# Crystals of space group I-4m2 that contain sulfur: band gaps

This table covers 8 crystals of space group I-4m2 that contain sulfur. Listed are band gaps, calculated at the LDA level with CP2K 2026.2. Geometries come from an earlier relaxation with r2SCAN. Mean atomic mass is taken from the formula and is not an output of the calculations.

```
crystal,mean atomic mass (u),band gap (eV)
Mg5Se2S3,38,2.524
Zn5Se2S3,58,1.418
Zn2CdSeS2,64,1.038
Zn5TeS4,58,0.889
ZnCd2Se2S,80,0.560
Cd5Se2S3,82,0.493
GeSb2S4,63,0.000
Hg5Se2S3,126,0.000
```

Band gap decreases steadily down the group: Zn5Se2S3 1.418 eV, Cd5Se2S3 0.493 eV, Hg5Se2S3 0.000 eV. In most pairs of crystals, the one with the larger band gap has the lower mean atomic mass. ZnCd2Se2S and GeSb2S4 do not fit this pattern. Band gap is larger for ZnCd2Se2S (0.560 eV against 0.000 eV), while its mean atomic mass is higher (80 u against 63 u).